The following table covers 7 crystals of space group P4/nmm and gives their elastic constant C33 and elastic constant C11 as calculated with PBE+D3(BJ) in the unnamed code.

```
crystal  C33 (GPa)  C11 (GPa)
LuBiS2O      96.35        155
YBiS2O       94.07        154
SnO          40.06         93
YIO          31.26        132
CdSe         28.04         58
LaIO         24.56        106
ZnSe         23.57         88
```

The elastic constant C33 and the elastic constant C11 mostly increase together across the table. One exception is SnO compared with YIO. Its elastic constant C33 is higher (40.06 GPa against 31.26 GPa), while its elastic constant C11 is lower (93 GPa against 132 GPa). LuBiS2O tops the table in elastic constant C11 with 155 GPa. CdSe sits at the bottom with 58 GPa.